We calculated the maximum gap near the Fermi level, change in volume per atom and distance to the site's neighbours of 6 indium-doped crystals with PBEsol, using VASP 6.6.1. The results are collected in the table.

```json
[
  {"crystal": "Si2GeO6", "crystal structure": "C2", "defect": "In-doped, cell of 36 atoms", "max. gap near the Fermi level (eV)": 4.192, "change in volume (%)": 3.6, "mean distance to neighbours (Å)": 2.01},
  {"crystal": "BaTi2PbO6", "crystal structure": "I4mm", "defect": "In-doped, cell of 30 atoms", "max. gap near the Fermi level (eV)": 1.810, "change in volume (%)": 3.5, "mean distance to neighbours (Å)": 2.10},
  {"crystal": "SnSiO4", "crystal structure": "Cmmm", "defect": "In-doped, +1% biaxial strain in the (001) plane, cell of 24 atoms", "max. gap near the Fermi level (eV)": 2.138, "change in volume (%)": 0.3, "mean distance to neighbours (Å)": 2.10},
  {"crystal": "AlGaCu2O4", "crystal structure": "P-3m1", "defect": "In-doped, cell of 32 atoms", "max. gap near the Fermi level (eV)": 1.196, "change in volume (%)": 3.2, "mean distance to neighbours (Å)": 2.11},
  {"crystal": "TiMnO3", "crystal structure": "R-3", "defect": "In-doped, cell of 40 atoms", "max. gap near the Fermi level (eV)": 0.790, "change in volume (%)": 1.0, "mean distance to neighbours (Å)": 2.16},
  {"crystal": "CdPbS2", "crystal structure": "R-3m", "defect": "In-doped, cell of 28 atoms", "max. gap near the Fermi level (eV)": 0.329, "change in volume (%)": -1.1, "mean distance to neighbours (Å)": 2.84}
]
```

There is a tendency for the distance to the site's neighbours to be smaller when the maximum gap near the Fermi level is larger. No crystal in the table exceeds the maximum gap near the Fermi level of In-doped Si2GeO6, which is 4.192 eV, and none falls below that of In-doped CdPbS2, which is 0.329 eV.